**The electron affinity, minimum direct gap and ionisation energy of films with (010) faces**

Below are calculated values for 6 films with (010) faces. The table gives the electron affinity, minimum direct gap and ionisation energy, computed with r2SCAN+D3(BJ) in GPAW. All structures come from an earlier relaxation with PBE.

```
crystal,crystal structure,film,electron affinity (eV),minimum direct gap (eV),ionisation energy (eV)
CaF2(010),–,"8 Å, F at the surface",1.984,6.394,8.375
Ca2BrF3(010),–,"8 Å, Br at the surface",3.446,2.829,6.261
Cd4Te3Se(010),Cm,6.9 Å,3.737,2.055,5.792
AlGaTlP3(010),Imm2,4.0 Å,3.865,1.634,5.498
AlGa2As3(010),Imm2,18.3 Å,4.115,1.463,5.377
Ga2Se3(010),Cc,18.0 Å,4.122,1.591,5.712
```

In general, a larger minimum direct gap goes with a higher ionisation energy. An exception to the trend: AlGaTlP3(010) has a larger minimum direct gap than Ga2Se3(010) (1.634 eV against 1.591 eV), but a lower ionisation energy (5.498 eV against 5.712 eV).